**Maximum gap near the Fermi level, outward shift of the neighbours, defect formation energy and maximum shift of a host atom for a set of nitrogen vacancies**

For 8 nitrogen vacancies, the maximum gap near the Fermi level, outward shift of the neighbours, defect formation energy and maximum shift of a host atom given here were calculated with PBEsol, using the unnamed plane-wave code.

```
crystal       crystal structure                                                                                        defect  max. gap near the Fermi level (eV)  mean outward shift of neighbours (Å)  defect formation energy (eV)  max. shift of a host atom (Å)
Al3InN4                    P3m1                                                     N vacancy (site 3 of 4), cell of 31 atoms                                1.45                                  0.00                           5.3                           0.07
YSc3AlN5                     Cm                                            N vacancy (next to 4 Sc and 2 Y), cell of 49 atoms                                0.48                                  0.07                           3.5                           0.11
AlGa3In4N8                   Cm                                                     N vacancy (site 2 of 8), cell of 31 atoms                                1.16                                 -0.12                           1.3                           0.24
YAl6GaIn4N12                 P1                                                    N vacancy (site 2 of 12), cell of 23 atoms                                1.66                                 -0.01                           3.7                           0.22
SiGe4SnN8                   R3m                                           N vacancy (next to 3 Ge and 1 Sn), cell of 27 atoms                                0.29                                 -0.03                           1.6                           0.24
ScGaN2                     R-3m                                                                   N vacancy, cell of 27 atoms                                0.75                                  0.05                           3.3                           0.06
ScAl2GaN4                    Pm                                     N vacancy (next to 1 Al, 2 Ga and 1 Sc), cell of 31 atoms                                1.45                                 -0.07                           3.5                           0.14
ScAlN2                     Pmmm  N vacancy (next to 2 Al and 4 Sc), +1.6% biaxial strain in the (100) plane, cell of 63 atoms                                0.32                                  0.07                           3.5                           0.13
```

Averaged over the 4 crystals that contain scandium, the maximum shift of a host atom is 0.11 Å, compared with 0.19 Å for the rest. As a rule, though with some exceptions, the crystals with the larger outward shifts of the neighbours have the smaller maximum shifts of a host atom. For the N vacancy in ScAlN2 (outward shift of the neighbours 0.07 Å, maximum shift of a host atom 0.13 Å) and the N vacancy in Al3InN4 (outward shift of the neighbours 0.00 Å, maximum shift of a host atom 0.07 Å), the tendency fails: the larger outward shift of the neighbours belongs to the N vacancy in ScAlN2, yet its maximum shift of a host atom is larger.

Defect energies are for neutral defects, with atoms exchanged with the pure elements.